You'll find 11 crystals of 5 elements listed below together with their mean nearest-neighbour distance, Poisson's ratio and shear modulus, each calculated with PET-OMat-S using UPET 0.3.1.

| crystal | structure | mean nearest-neighbour distance (Å) | Poisson's ratio | shear modulus (GPa) |
|---|---|---|---|---|
| AlIn3B2Sb3P3 | P31m | 2.28 | 0.352 | 20.64 |
| MgZnCd6Se5S3 | Cm | 2.55 | 0.344 | 17.09 |
| Li4Al2Ga4GeSn | Cm | 2.66 | 0.315 | 18.70 |
| NaAgBi2P4Se12 | P1 | 2.34 | 0.308 | 7.14 |
| AlIn3Cu2Au2Te8 | C2 | 2.68 | 0.329 | 16.78 |
| ZnCdHg3Te4Se | Cm | 2.74 | 0.317 | 15.10 |
| Mn4Fe3Co4Ni4Cu | I4mm | 2.45 | 0.335 | 58.84 |
| ScAlGa2In2N6 | Cm | 2.00 | 0.299 | 67.64 |
| ZrHf2TiC2N2 | P3m1 | 2.25 | 0.255 | 130.41 |
| Y2Sc4GaInN8 | Fmm2 | 2.21 | 0.249 | 95.05 |
| Al6Co2NiPtRh2 | Imm2 | 2.51 | 0.381 | 44.84 |

Of all the crystals here, ZrHf2TiC2N2 has the highest shear modulus (130.41 GPa) and NaAgBi2P4Se12 the lowest (7.14 GPa). In most cases a higher shear modulus goes with a smaller mean nearest-neighbour distance, although there are exceptions. The trend breaks down for Li4Al2Ga4GeSn and NaAgBi2P4Se12. Although Li4Al2Ga4GeSn has the higher shear modulus of the two (18.70 GPa and 7.14 GPa), its mean nearest-neighbour distance is larger than that of NaAgBi2P4Se12 (2.66 Å and 2.34 Å). Averaged over the 3 crystals that contain nitrogen, the shear modulus is 97.70 GPa. For the others it is 24.89 GPa.